### Calculated maximum gap near the Fermi level and distance to the site's neighbours of point defects in crystals that contain oxygen

This table holds 9 point defects in crystals that contain oxygen. Each row gives the maximum gap near the Fermi level and distance to the site's neighbours, calculated with r2SCAN+D3(BJ) in VASP.

```
crystal	crystal structure	defect	max. gap near the Fermi level (eV)	mean distance to neighbours (Å)
CaH2O2	P-3m1	N-doped, cell of 30 atoms	3.5	1.0239
ScHO2	Cmc2_1	12.5% N	2.8	1.0299
SiO2	I4/mcm	Ge-doped, cell of 24 atoms	5.0	1.7801
SiGe3O8	C2/m	11.1% Ga	3.3	1.9418
NiO2	CdI2 type	Pt-doped, cell of 27 atoms	1.0	1.9863
Bi2BrClO2	P4mm	Hf-doped, cell of 24 atoms	3.0	2.0770
PbO	P4/nmm	25% Ag	0.8	2.1248
ZrO2	CdI2 type	8.33% N	2.2	2.1869
InBrO	Pmmn	12.5% S	1.3	2.5763
```

Ge-doped SiO2 has the largest maximum gap near the Fermi level in the table, at 5.0 eV. PbO with 25% Ag has the smallest, at 0.8 eV. As a rule, a larger distance to the site's neighbours comes with a smaller maximum gap near the Fermi level. The rule is a tendency, not a law. An exception is SiGe3O8 with 11.1% Ga against ScHO2 with 12.5% N. Its distance to the site's neighbours is larger (1.9418 Å against 1.0299 Å), yet its maximum gap near the Fermi level is larger (3.3 eV against 2.8 eV). ZrO2 with 8.33% N and Pt-doped NiO2 also break the trend. ZrO2 with 8.33% N has the larger distance to the site's neighbours, 2.1869 Å against 1.9863 Å. Yet its maximum gap near the Fermi level is larger than that of Pt-doped NiO2, 2.2 eV against 1.0 eV.